This table lists 12 films that contain magnesium together with their surface energy and work function, each computed with PBEsol as implemented in SIESTA 5.4.2.

| crystal | crystal structure | film | surface energy (J/m²) | work function (eV) |
|---|---|---|---|---|
| MgCuSn(110) | half-Heusler | 10.9 Å | 1.1 | 3.98 |
| Lu2MgGa(110) | Heusler | 5.0 Å | 1.3 | 3.34 |
| MgCu(110) | P4mm | 6.6 Å | 1.3 | 3.53 |
| LaMg3(110) | Fm-3m | 5.3 Å | 0.9 | 2.76 |
| MgZn3O4(010) | Amm2 | 3.9 Å | 3.1 | 5.29 |
| Mg2AgSn2(001) | I4_1/amd | 5.2 Å | 0.8 | 3.75 |
| Ba2Mg(101) | I4/mcm | 11.2 Å | 0.6 | 1.19 |
| Mg3Sn(0001) | P6_3/mmc | 5.2 Å | 0.7 | 3.49 |
| Li5Mg(11-20) | P-6m2 | 7.7 Å | 0.6 | 2.46 |
| CaLiMg2(110) | P4/mmm | 7.7 Å | 0.7 | 2.33 |
| MgAl7(11-20) | R-3m | 5.8 Å | 1.1 | 3.86 |
| MgCd2O3(10-10) | P-3m1 | 8.4 Å | 2.2 | 5.00 |

On the whole, the data show a positive tendency, with a higher surface energy mostly found alongside a larger work function. Comparing Mg2AgSn2(001) with Lu2MgGa(110) illustrates a departure from the trend. With a work function of 3.75 eV against 3.34 eV, Mg2AgSn2(001) might be expected to follow the pattern, yet its surface energy of 0.8 J/m² is lower than the 1.3 J/m² found for Lu2MgGa(110). The largest work function in the table belongs to MgZn3O4(010) (5.29 eV), and the smallest to Ba2Mg(101) (1.19 eV).